## Values of density of states near the Fermi level and density across crystals that contain gold

Using the unnamed code at the PBEsol level, we calculated the density of states near the Fermi level and density of 8 crystals that contain gold. The table summarizes the results.

```
crystal     structure  DOS within 0.2 eV of the Fermi level (states/eV per atom)  density (g/cm³)
AgAu3            Cmmm                                                        0.3             17.2
CuAu2Sb2       I4/mmm                                                        0.5             11.0
InAu        CsCl type                                                        0.4             12.9
Zr4AgAu        P4/mmm                                                        0.6              9.0
GaAu6Sb          Pmm2                                                        0.3             15.9
MgAu2Sn2Pb        R3m                                                        0.4              9.8
GaAu           P4/nmm                                                        0.3             13.0
In2AuSb3        P-3m1                                                        0.5              8.4
```

A higher density of states near the Fermi level mostly goes with a lower density. The trend does not hold for CuAu2Sb2 and MgAu2Sn2Pb. Although the density of states near the Fermi level of CuAu2Sb2 is higher (0.5 states/eV per atom versus 0.4 states/eV per atom), its density, 11.0 g/cm³, is higher than that of MgAu2Sn2Pb, 9.8 g/cm³.